Calculated mean nearest-neighbour distance and formation energy of crystals that contain tantalum

For 12 crystals that contain tantalum, the mean nearest-neighbour distance and formation energy listed here come from calculations with PET-OMat-S, carried out in UPET.

```
crystal,structure,mean nearest-neighbour distance (Å),formation energy (eV/atom)
Ta3WMo2N6,P3,2.0576,-0.798
TaNbN2,Pmc2_1,2.0743,-0.791
TiTaVN3,Imm2,2.1083,-1.270
Ta2NbCr3C6,Pmmm,2.1657,-0.149
Ta3NbN2,P3m1,2.1860,-0.829
Ta2W2CN3,P3m1,2.1993,-0.649
TaW2MoC4,Amm2,2.2142,-0.226
TiTa2NbCo8,P3m1,2.4833,-0.230
TaW2Si6,Fmmm,2.6393,-0.345
TiTaRu2,P4/mmm,2.6904,-0.534
TiTaW2,Cmm2,2.7467,-0.007
TaNbWMo3,Cmm2,2.7544,-0.063
```

- In most cases, the crystals with the larger mean nearest-neighbour distance are also the ones with the higher formation energy.
- The comparison between TiTaRu2 and Ta2NbCr3C6 breaks the pattern. The mean nearest-neighbour distance is 2.6904 Å for TiTaRu2 and 2.1657 Å for Ta2NbCr3C6, but the formation energy of TiTaRu2, -0.534 eV/atom, is lower than the -0.149 eV/atom found for Ta2NbCr3C6.
- Although Ta2NbCr3C6 and Ta3NbN2 share almost the same mean nearest-neighbour distance, namely 2.1657 Å and 2.1860 Å, they differ markedly in formation energy, with -0.149 eV/atom and -0.829 eV/atom.

Calculations like these do not establish that every crystal listed can be made, and some exist only as theoretical proposals.